## Computed values of lattice parameter a and elastic constant C44 for crystals of space group Fm-3m that contain niobium

Listed in the table are the lattice parameter a and elastic constant C44 of 7 crystals of space group Fm-3m that contain niobium, computed with PET-OMat-S using the UPET 0.3.1 code.

```
crystal    a (Å)  C44 (GPa)
TaNb3       6.64        3.2
Ba2LaNbO6   8.78       27.3
Ba2LuNbO6   8.46       77.4
ZrNbF6      8.51        0.3
NbW7C8      8.79      140.9
Ba2YNbO6    8.55       66.1
NbMo3       6.39       73.7
```

In this table the lattice parameter a and the elastic constant C44 show no clear relation to each other.

These results do not show that every crystal listed can be made. Some of them have so far existed only on paper.